Volume per atom, formation energy and density across crystals that contain gold

For 11 crystals that contain gold I calculated the volume per atom, formation energy and density with N12, using VASP, and collected the results in the table below. Unlike the other columns, the mean atomic mass is simply worked out from the formula.

| crystal | volume per atom (Å³) | mean atomic mass (u) | formation energy (eV/atom) | density (g/cm³) |
|---|---|---|---|---|
| Al2AgAuS4 (I-4) | 20.4 | 60.88 | -0.57 | 4.95 |
| ScAuO2 (P6_3/mmc) | 13.5 | 68.48 | -2.16 | 8.41 |
| AlGaAu2O4 (R-3m) | 11.4 | 69.33 | -1.51 | 10.06 |
| AlAuS2 (I-42d) | 20.3 | 72.02 | -0.48 | 5.89 |
| AlInAu2O4 (R-3m) | 12.7 | 74.97 | -1.31 | 9.81 |
| InAuO2 (P6_3/mmc) | 14.6 | 85.95 | -0.96 | 9.76 |
| AlCd2AuSe4 (I-42m) | 26.1 | 95.58 | -0.45 | 6.08 |
| LuAuO2 (P6_3/mmc) | 15.5 | 100.98 | -2.17 | 10.80 |
| Ni3AuSn2 (P6/mmm) | 16.4 | 101.74 | -0.21 | 10.32 |
| In3AuP2Te2 (P-4m2) | 28.7 | 107.32 | -0.15 | 6.20 |
| AlAuTe2 (I-42d) | 29.5 | 119.79 | -0.19 | 6.74 |

In this set, In3AuP2Te2 has the highest formation energy, -0.15 eV/atom, and LuAuO2 the lowest, -2.17 eV/atom. There is a general tendency for the volume per atom to be larger when the formation energy is higher, but it is a tendency, not a strict rule. For AlInAu2O4 and LuAuO2, the formation energy is -1.31 eV/atom and -2.17 eV/atom, and the volume per atom is 12.7 Å³ and 15.5 Å³. Here the crystal with the higher formation energy has the smaller volume per atom, against the tendency. Among the 5 crystals that contain oxygen, the mean formation energy is -1.62 eV/atom. The remaining crystals give -0.34 eV/atom.